# Density of states near the Fermi level and Fermi velocity of crystals of the CsCl type

We calculate the density of states near the Fermi level and Fermi velocity of 9 crystals of the CsCl type with LAK in VASP, and the following table reports the results. A relaxation with PBE precedes these calculations and fixes the crystal structures. The mean atomic mass does not come from the calculations. It follows directly from the formula.

```
crystal  DOS within 0.2 eV of the Fermi level (states/eV per atom)  mean atomic mass (u)  mean Fermi velocity (×10⁵ m/s)
AlRu                                                          0.78                  64.0                             5.7
AlCu                                                          0.31                  45.3                             8.6
RuRe                                                          1.13                 143.6                             4.8
SiSn                                                          0.51                  73.4                            14.8
NiPd                                                          0.93                  82.6                             4.0
CoPt                                                          0.73                 127.0                             4.7
ZrCu                                                          1.50                  77.4                             2.6
FeRu                                                          0.98                  78.5                             3.0
AlPt                                                          0.31                 111.0                            10.8
```

The table shows a general tendency for the Fermi velocity to drop as the density of states near the Fermi level grows. One exception concerns RuRe and NiPd: RuRe has the higher density of states near the Fermi level, 1.13 states/eV per atom compared with 0.93 states/eV per atom, but its Fermi velocity, 4.8 ×10⁵ m/s, is higher than the 4.0 ×10⁵ m/s of NiPd.